Table of band gap, ionisation energy and surface energy for films with (11-20) faces

The table below lists band gap, ionisation energy and surface energy for 9 films with (11-20) faces, calculated with PBEsol in GPAW.

| crystal | crystal structure | film | band gap (eV) | ionisation energy (eV) | surface energy (J/m²) |
|---|---|---|---|---|---|
| Mg3ZnS4(11-20) | P-6m2 | 4.2 Å | 2.649 | 6.00 | 0.5 |
| AlGa4As5(11-20) | R3m | 4.0 Å | 1.593 | 5.33 | 0.6 |
| ZnCd2Te2S(11-20) | P3m1 | 8.6 Å | 1.472 | 5.41 | 0.3 |
| AlGaBSb3(11-20) | P3m1 | 4.1 Å | 1.226 | 5.11 | 0.4 |
| CdGeAsP(11-20) | R3m | 4.1 Å | 1.057 | 5.44 | 0.3 |
| GaAlAs2(11-20) | R3m | 16.0 Å | 0.857 | 5.14 | 0.8 |
| MnZnTe2(11-20) | R3m | 4.3 Å | 0.513 | 4.76 | 0.3 |
| InCuO2(11-20) | R-3m | 9.9 Å | 0.287 | 4.63 | 1.0 |
| MgTiNi2Bi2(11-20) | R3m | 4.3 Å | 0.278 | 4.19 | 1.1 |

Mg3ZnS4(11-20) has the largest band gap here, at 2.649 eV, and MgTiNi2Bi2(11-20) the smallest, at 0.278 eV. Crystals with a larger band gap tend to have a higher ionisation energy as well, though not in every case. AlGa4As5(11-20) and CdGeAsP(11-20) go against this tendency. AlGa4As5(11-20) has the larger band gap (1.593 eV against 1.057 eV), yet its ionisation energy is lower (5.33 eV against 5.44 eV).